## Change in volume per atom and distance to the site's neighbours of point defects in crystals that contain copper

For 13 point defects in crystals that contain copper, the change in volume per atom and distance to the site's neighbours below were calculated with PET-MAD-S 1.6 in UPET.

```
crystal	crystal structure	defect	change in volume (%)	mean distance to neighbours (Å)
Cu2HgSnTe4	I-42m	Bi-doped, cell of 32 atoms	1.87	3.039
CuAg2Sn	Pm	12.5% Au	1.27	2.925
Cu3Ag3Sn2	Pmm2	25% In	-0.66	2.890
Al9CuAg2	P4/mmm	Zn-doped, cell of 48 atoms	-0.17	2.813
CuAuSn2	R3	Zn-doped, cell of 24 atoms	-0.79	2.754
CuAu	P4/mmm	6.25% Ag	-0.11	2.751
Al5CuWMo	P4/mmm	10% Ge	-0.22	2.749
NiCuSb2	P-3m1	25% Al	4.34	2.720
Cu4Ag3Pt	Pmm2	6.25% Pd	0.93	2.718
Cu3Se2	P-42_1m	In-doped, cell of 30 atoms	3.18	2.709
Al6CuIrMo	I4mm	Li-doped, cell of 36 atoms	-0.36	2.594
Al6Ni2CuPt	P3m1	Sn-doped, cell of 30 atoms	1.63	2.546
SrCu4As2	R-3m	Se-doped, cell of 28 atoms	0.54	2.508
```

No clear trend links distance to the site's neighbours and change in volume per atom across these crystals.